This table contains maximum atomic spin moment and maximum gap near the Fermi level of 14 point defects in crystals that contain germanium, computed at the LDA level with CP2K. The calculations were performed on structures relaxed in advance with r2SCAN.

```
crystal     crystal structure                                      defect  max. spin moment of an atom (μB)  max. gap near the Fermi level (eV)
ZrGeO4                 P4/nbm                  In-doped, cell of 24 atoms                             0.125                                 3.4
Ge2SiN4                 I-42d                   B-doped, cell of 28 atoms                             0.129                                 2.5
CaGe2O5                   P-1                   B-doped, cell of 32 atoms                             0.512                                 2.1
GeS2                     Fdd2                  In-doped, cell of 36 atoms                             0.145                                 2.1
Si5GeN8                    Pm   N vacancy (site 2 of 8), cell of 27 atoms                             0.507                                 1.7
Si2Ge3SnN8                 Pm  Ge vacancy (site 3 of 3), cell of 27 atoms                             1.045                                 1.5
Mg2GeO4                spinel                   P-doped, cell of 56 atoms                             0.805                                 1.5
Si3Ge3N8                 Imm2                   B-doped, cell of 28 atoms                             0.276                                 1.4
Ge3N4                    P31c                   S-doped, cell of 28 atoms                             0.472                                 1.4
GeO2                   P3_121                  Ni-doped, cell of 27 atoms                             1.909                                 1.3
GeSnO4                   P2/c                Ge vacancy, cell of 23 atoms                             0.776                                 1.2
ZnGeO3                    R3c                  Cu-doped, cell of 40 atoms                             0.612                                 0.8
GeSnSeS3                   P1                  Br-doped, cell of 36 atoms                             0.363                                 0.7
Si4Ge                   I-4m2  Si vacancy (site 2 of 5), cell of 49 atoms                             0.011                                 0.3
```

Across the table, the maximum gap near the Fermi level shows no clear dependence on the maximum atomic spin moment. At the top of the range in maximum atomic spin moment stands Ni-doped GeO2 with 1.909 μB. At the bottom stands the Si vacancy in Si4Ge with 0.011 μB.